Volume per atom and band gap for a set of crystals of space group P3m1

We calculated the volume per atom and band gap of 9 crystals of space group P3m1 with LDA. The runs were done in SIESTA 5.4.2. The table shows the results. Mean atomic mass is fixed by the formula. It is not an output of the calculations.

```json
[
  {"crystal": "In2Te3", "mean atomic mass (u)": 122, "volume per atom (Å³)": 35.73, "band gap (eV)": 0.0},
  {"crystal": "GaInAs2", "mean atomic mass (u)": 84, "volume per atom (Å³)": 25.19, "band gap (eV)": 0.0},
  {"crystal": "SiGe3Sn4", "mean atomic mass (u)": 90, "volume per atom (Å³)": 27.81, "band gap (eV)": 0.0},
  {"crystal": "MgMnTe2", "mean atomic mass (u)": 84, "volume per atom (Å³)": 31.18, "band gap (eV)": 0.3},
  {"crystal": "W2Mo2Se5S3", "mean atomic mass (u)": 88, "volume per atom (Å³)": 18.59, "band gap (eV)": 0.5},
  {"crystal": "ZnPbSeS", "mean atomic mass (u)": 96, "volume per atom (Å³)": 27.38, "band gap (eV)": 0.6},
  {"crystal": "Ga2AsP", "mean atomic mass (u)": 61, "volume per atom (Å³)": 21.06, "band gap (eV)": 0.8},
  {"crystal": "ScInBN3", "mean atomic mass (u)": 35, "volume per atom (Å³)": 9.56, "band gap (eV)": 1.1},
  {"crystal": "Al2GaN3", "mean atomic mass (u)": 28, "volume per atom (Å³)": 10.54, "band gap (eV)": 3.3}
]
```

Crystals with a larger volume per atom mostly have a smaller band gap. One exception is MgMnTe2. It has a larger volume per atom than GaInAs2 (31.18 Å³ against 25.19 Å³), but a larger band gap (0.3 eV against 0.0 eV). Mean band gap of the 3 crystals that contain gallium: 1.4 eV. Mean band gap of the others: 0.4 eV.

Calculations like these cannot tell whether every crystal here can be made. Some are known only on paper.